### Volume per atom and longitudinal speed of sound of crystals that contain selenium

Calculations with SevenNet-0 in SevenNet 0.13.0 gave volume per atom and longitudinal speed of sound for 11 crystals that contain selenium, as tabulated below.

```
crystal             volume per atom (Å³)  longitudinal speed of sound (km/s)
MnPb3Te2Se2 (Pm)                    31.8                               2.745
Zn2HgTe2Se (P3m1)                   29.8                               3.085
AlGa3Te2Se2S2 (P1)                  28.7                               2.930
Zn3Te2Se (I-4m2)                    27.5                               3.589
In2Ag2SeS3 (C2)                     26.2                               3.561
Zn5PbSe6 (P3m1)                     25.7                               3.545
MgZnSe2 (P3m1)                      25.3                               4.290
Ge6TeSe5 (Cm)                       25.3                               2.876
ZrTaSe2 (P-6m2)                     22.7                               3.865
Ge6SeS5 (P2/m)                      21.0                               3.904
Co4Se3S5 (R3)                       14.8                               5.437
```

The table shows a tendency for longitudinal speed of sound to be lower where volume per atom is larger. Zn3Te2Se and Ge6TeSe5 do not fit this pattern. Volume per atom is larger for Zn3Te2Se (27.5 Å³ against 25.3 Å³), while its longitudinal speed of sound is higher (3.589 km/s against 2.876 km/s).

The largest volume per atom in the table belongs to MnPb3Te2Se2 at 31.8 Å³, the smallest to Co4Se3S5 at 14.8 Å³. Of the crystals, 5 contain tellurium. Their volume per atom averages 28.6 Å³, against 22.6 Å³ for the remainder.